I calculated the band gap, ionisation energy and electron affinity of 9 sheets that contain tellurium with HSE06 in VASP. The results are in the table. The structures used here were relaxed beforehand with PBE+D3(BJ).

```
crystal              form  band gap (eV)  ionisation energy (eV)  electron affinity (eV)
Sb2Te2O          2 layers           0.80                   4.853                   4.054
Bi4Te5Se         2 layers           0.83                   5.297                   4.462
Bi3SbTe3Se3  single layer           0.92                   5.551                   4.630
MnBi2Te4         2 layers           0.98                   4.808                   3.829
Bi2Te3           2 layers           0.87                   5.207                   4.338
MnBi2Te2Se2      2 layers           1.41                   5.656                   4.242
InBiTeSe2    single layer           0.96                   5.675                   4.710
GaInTe2          2 layers           1.44                   5.274                   3.833
InCuTe2          2 layers           1.28                   4.934                   3.652
```

In most cases, the crystal with the larger electron affinity also has the higher ionisation energy. Compare Bi4Te5Se with MnBi2Te2Se2: electron affinity 4.462 eV against 4.242 eV, ionisation energy 5.297 eV against 5.656 eV. The electron affinity of Bi4Te5Se is larger, and still its ionisation energy is lower. The 4 crystals that contain selenium have a mean electron affinity of 4.511 eV. For the others the mean is 3.941 eV.